### How crystals that contain vanadium differ in mean nearest-neighbour distance, formation energy and density

Calculations with PBEsol in VASP give the mean nearest-neighbour distance, formation energy and density of 13 crystals that contain vanadium, collected in the table below. No calculation was needed for the mean atomic mass, which the formula determines.

```
crystal,structure,mean atomic mass (u),mean nearest-neighbour distance (Å),formation energy (eV/atom),density (g/cm³)
HfTiV2O8,Immm,38,1.9393,-2.86,5.99
ScHfV2W2,Imm2,116,2.7533,0.02,11.38
TiNb2VS8,C2/m,45,2.3593,-1.00,4.18
HfNbVMoO8,P2,46,1.9830,-2.59,5.99
HfTi2VO8,Cm,38,1.8569,-3.07,5.08
V3AlC2,P6_3/mmc,34,2.1207,-0.60,5.27
TaNbVN3,P3,61,2.0151,-1.29,9.57
ZrHfV2W2,Pmma,123,2.7566,-0.10,12.12
Ta4NbV3C4,Pm,85,2.0839,-0.56,11.21
Ti2NbVO8,Cm,31,1.8704,-2.87,4.18
NbVC2,Imma,42,2.1285,-0.52,7.00
Hf3VC2N2,R3m,80,2.1938,-1.32,12.03
LuV2BiO8,I-4,51,1.8332,-2.54,7.13
```

ZrHfV2W2 tops the list for mean nearest-neighbour distance with 2.7566 Å, while LuV2BiO8 comes last with 1.8332 Å. By and large, the higher the formation energy, the larger the mean nearest-neighbour distance. The tendency has exceptions, among them Ta4NbV3C4 and Hf3VC2N2. Although the formation energy of Ta4NbV3C4 is higher, at -0.56 eV/atom against -1.32 eV/atom, its mean nearest-neighbour distance is smaller: 2.0839 Å against 2.1938 Å. A further case is NbVC2 set beside TiNb2VS8. Here the higher formation energy belongs to NbVC2, -0.52 eV/atom against -1.00 eV/atom, yet NbVC2 comes out with a mean nearest-neighbour distance of 2.1285 Å, which is smaller than the 2.3593 Å of TiNb2VS8.